# Calculated volume per atom, density and formation energy for crystals of space group Cm that contain selenium

PET-OMat-S+D3(BJ) calculations in UPET 0.3.1 gave the volume per atom, density and formation energy listed here for 11 crystals of space group Cm that contain selenium. Mean atomic masses come from the formulas, not from the calculations.

| crystal | volume per atom (Å³) | density (g/cm³) | mean atomic mass (u) | formation energy (eV/atom) |
|---|---|---|---|---|
| Al4Se3S | 23.690 | 3.3 | 47.11 | −0.71 |
| In6TeSe3S2 | 29.387 | 5.3 | 93.13 | −0.49 |
| Ga5InSe6 | 25.295 | 5.1 | 78.11 | −0.54 |
| Al2TeSe | 27.641 | 3.9 | 65.13 | −0.45 |
| GaIn2Se3 | 27.649 | 5.4 | 89.38 | −0.50 |
| In6Se5S | 28.803 | 5.4 | 92.99 | −0.51 |
| AlGaIn2Se6 | 26.502 | 5.0 | 80.02 | −0.56 |
| WSeS | 18.815 | 8.7 | 98.29 | −0.75 |
| Sb2Te2Se | 30.038 | 6.4 | 115.54 | −0.17 |
| Ga4TeSe3 | 25.906 | 5.2 | 80.43 | −0.48 |
| HfSn2Se5S | 24.958 | 6.2 | 93.65 | −0.69 |

- In most cases, a crystal with a higher formation energy also has a larger volume per atom.
- Compare Ga4TeSe3 and In6Se5S: the formation energy of Ga4TeSe3 is higher (−0.48 eV/atom against −0.51 eV/atom), but its volume per atom is smaller (25.906 Å³ against 28.803 Å³).
- Sb2Te2Se has the largest volume per atom in the table, 30.038 Å³, and WSeS the smallest volume per atom, 18.815 Å³.
- Crystals that contain tellurium (4 in the table) average 28.243 Å³ in volume per atom, the rest 25.102 Å³.

These calculations say nothing about whether each crystal can be made, and some of them have only been proposed on paper.